Computed surface energy and mean nearest-neighbour distance for films with (100) faces

The table below gives surface energy and mean nearest-neighbour distance for 8 films with (100) faces. All values were obtained from MACE-MPA-0 calculations carried out in MACE 0.3.16.

<table>
<tr><th>crystal</th><th>crystal structure</th><th>film</th><th>surface energy (J/m²)</th><th>mean nearest-neighbour distance (Å)</th></tr>
<tr><td>Al3Cu2AgO6(100)</td><td>C2/m</td><td>6.5 Å</td><td>2.36</td><td>1.84</td></tr>
<tr><td>WMoSi4(100)</td><td>Cmmm</td><td>9.1 Å</td><td>2.07</td><td>2.54</td></tr>
<tr><td>TiMoN(100)</td><td>I-4m2</td><td>4.2 Å</td><td>1.92</td><td>2.04</td></tr>
<tr><td>NbAl5Ni2(100)</td><td>I4/mmm</td><td>5.9 Å</td><td>1.73</td><td>2.47</td></tr>
<tr><td>Al5Ga(100)</td><td>C2/m</td><td>18.1 Å</td><td>1.02</td><td>2.85</td></tr>
<tr><td>AlGa2As3(100)</td><td>Imm2</td><td>10.2 Å</td><td>0.61</td><td>2.46</td></tr>
<tr><td>Ga3SbAs2(100)</td><td>I-4m2</td><td>6.2 Å</td><td>0.50</td><td>2.50</td></tr>
<tr><td>ZrTiO4(100)</td><td>Pmn2_1</td><td>5.9 Å</td><td>0.37</td><td>1.86</td></tr>
</table>

The surface energy ranges from 0.37 J/m² for ZrTiO4(100) to 2.36 J/m² for Al3Cu2AgO6(100). The data give no clear sign that the surface energy depends on the mean nearest-neighbour distance.